## Computed elastic constant C11 and mean nearest-neighbour distance for a set of crystals of space group P3m1

In this example we consider 16 crystals of space group P3m1. For each of them the elastic constant C11 and mean nearest-neighbour distance were calculated at the PET-MAD-S 1.6 level using UPET, and the results are collected in the following table.

```
crystal       C11 (GPa)  mean nearest-neighbour distance (Å)
Y3ScIn4B4N12     204.79                               1.8786
Al2Ga3BiN6       322.65                               1.9517
AuPdSnBi          88.05                               2.7760
CdSnPbTe3         60.85                               3.1354
MgHg7Se2S6        71.91                               2.5628
CuPtIrRu         451.61                               2.6323
PbC5             527.14                               1.6811
Al2GaAs2N        135.89                               2.1976
CuAuPd2Sn        152.19                               2.6048
Mg2Zn2TeSe3       76.31                               2.5391
Ga5InP6          142.68                               2.3696
Ta3VC2           415.08                               2.1407
Ge2SnPb3          66.98                               2.7728
InCuAuSn          93.94                               2.6766
TaMo2CN2         472.15                               2.1813
Ga2InSb3          81.21                               2.6829
```

The mean nearest-neighbour distance ranges from 1.6811 Å for PbC5 to 3.1354 Å for CdSnPbTe3. When we compare elastic constant C11 and mean nearest-neighbour distance, we find that they tend to move in opposite directions: a higher elastic constant C11 mostly goes with a smaller mean nearest-neighbour distance. The trend does not hold for CuPtIrRu and Al2GaAs2N. Although the elastic constant C11 of CuPtIrRu is higher (451.61 GPa compared with 135.89 GPa), its mean nearest-neighbour distance of 2.6323 Å is larger than the 2.1976 Å of Al2GaAs2N.